# Crystals of space group P4/nmm compared by Drude plasma energy and minimum optical phonon frequency

We take 10 crystals of space group P4/nmm and compare their Drude plasma energy and minimum optical phonon frequency, calculated with PBEsol using VASP 6.6.1.

| crystal | Drude plasma energy (eV) | min. optical phonon at Γ (cm⁻¹) |
|---|---|---|
| MoSbN | 1.6 | -137.14 |
| YTiGa | 2.6 | 96.48 |
| TiVSi | 3.8 | 134.72 |
| HfTiSi | 3.9 | 108.10 |
| TiCd | 4.3 | 64.80 |
| TaNi | 4.9 | 140.44 |
| TaVN | 5.0 | 108.87 |
| TiNbCu | 5.1 | 103.55 |
| AgPt | 6.0 | 81.62 |
| Cu2Ag | 8.0 | 59.32 |

In this table, Drude plasma energy and minimum optical phonon frequency show no clear relation. The minimum optical phonon frequency spans from MoSbN, at -137.14 cm⁻¹, to TaNi, at 140.44 cm⁻¹. In this table, a negative phonon frequency stands for an imaginary one. An imaginary frequency means the structure is not stable in this form.